Table of films with (001) faces with density of states near the Fermi level and work function

We calculate density of states near the Fermi level and work function for 8 films with (001) faces with optB88-vdW, running SIESTA, and list the results below. The structures come from an earlier relaxation with PBE, a different method from the one used here.

```
crystal         crystal structure    film  DOS within 0.2 eV of the Fermi level (states/eV per atom)  work function (eV)
HfN(001)                rock salt   6.8 Å                                                      0.304                 2.2
W5Mo2(001)                   C2/m  15.8 Å                                                      0.690                 3.5
GaAu(001)                    Pnma   6.5 Å                                                      0.351                 4.2
MnCrAlSb(001)                P2_1   9.9 Å                                                      0.811                 4.2
Cd2Ni3Sn2(001)               C2/m   9.8 Å                                                      0.713                 4.2
MoSiGe(001)                  Cmcm   4.6 Å                                                      0.765                 4.4
CoNiSiGe(001)              P2_1/m  11.9 Å                                                      0.626                 4.5
ReTe2(001)                   Pa-3  13.1 Å                                                      0.610                 4.7
```

In this table the work function and the density of states near the Fermi level show no clear relation.